### Computed values of band gaps for crystals that contain arsenic

VASP calculations at the PBE+U level were carried out for 9 crystals that contain arsenic, and the resulting band gaps are tabulated below. All crystal structures had first been relaxed with PBE before the values were calculated. The column of mean atomic masses is taken from the formulas and does not stem from the calculations.

| crystal | structure | mean atomic mass (u) | band gap (eV) |
|---|---|---|---|
| Mg2As2O7 | C2/m | 28.22 | 2.995 |
| Zn2As2O7 | C2/m | 35.69 | 2.060 |
| Cd2As2O7 | C2/m | 44.24 | 1.541 |
| Li2Zn2AsP | R3m | 41.76 | 1.223 |
| SrMnFeAsO6 | R3 | 36.93 | 0.800 |
| Zr2Fe2AsI | R3m | 82.66 | 0.653 |
| ZnGeAs2 | Pna2_1 | 71.96 | 0.171 |
| BaMnBiAs | I4/mmm | 119.04 | 0.156 |
| Cu3AsP2Cl2 | Fmm2 | 49.80 | 0.000 |

Of all entries, the band gap is largest for Mg2As2O7 (2.995 eV) and smallest for Cu3AsP2Cl2 (0.000 eV). The mean atomic mass is mostly lower where the band gap is larger. An exception is formed by Cd2As2O7 and SrMnFeAsO6: the band gap of Cd2As2O7 (1.541 eV) is larger than that of SrMnFeAsO6 (0.800 eV), yet its mean atomic mass (44.24 u) is higher than that of SrMnFeAsO6 (36.93 u). Zr2Fe2AsI and Cu3AsP2Cl2 also depart from the tendency. Although a larger band gap is found for Zr2Fe2AsI (0.653 eV against 0.000 eV), its mean atomic mass is higher, with 82.66 u against 49.80 u for Cu3AsP2Cl2. The 4 crystals that contain oxygen have a mean band gap of 1.849 eV, the others one of 0.441 eV. Some of these crystals exist only on paper, and calculations of this kind do not show whether all of them can be made.